Survey of density and volume per atom across crystals of space group P3m1 that contain nitrogen

The table below gives the density and volume per atom of 13 crystals of space group P3m1 that contain nitrogen, calculated with PBE in VASP 6.6.1. The column for mean atomic mass follows from each formula alone and is independent of the calculations.

```
crystal   density (g/cm³)  volume per atom (Å³)  mean atomic mass (u)
B3N2                  1.9                 10.40                 12.09
AlGa5N6               5.5                 11.57                 38.30
Ga4P3N                4.3                 18.55                 48.23
TiAl2N3               3.6                 11.21                 23.98
ZrNb2N4               5.9                 13.36                 47.58
Mg2Si3N3              2.8                 13.06                 21.86
ZrAl2N3               4.2                 12.31                 31.20
AlGa3N2               5.2                 14.00                 44.03
Ga3InN4               6.2                 12.80                 47.50
HfAl2N3               6.3                 12.07                 45.75
AlInSbN2              5.8                 16.67                 58.32
ScAl2N3               3.2                 12.04                 23.49
B3As2N                4.8                 11.39                 32.71
```

Crystals with a higher density tend, on the whole, to have a higher mean atomic mass as well. An exception is AlGa5N6 compared with Ga4P3N: although the density of AlGa5N6 is higher (5.5 g/cm³ against 4.3 g/cm³), its mean atomic mass is lower (38.30 u against 48.23 u).

The lower density of Ga4P3N compared with AlGa5N6, despite its heavier atoms, is explained by its volume per atom: 18.55 Å³, as opposed to 11.57 Å³. Along the series TiAl2N3 3.6 g/cm³, ZrAl2N3 4.2 g/cm³, HfAl2N3 6.3 g/cm³, in which a single element is replaced by the one below it in the same group, the density rises at every step.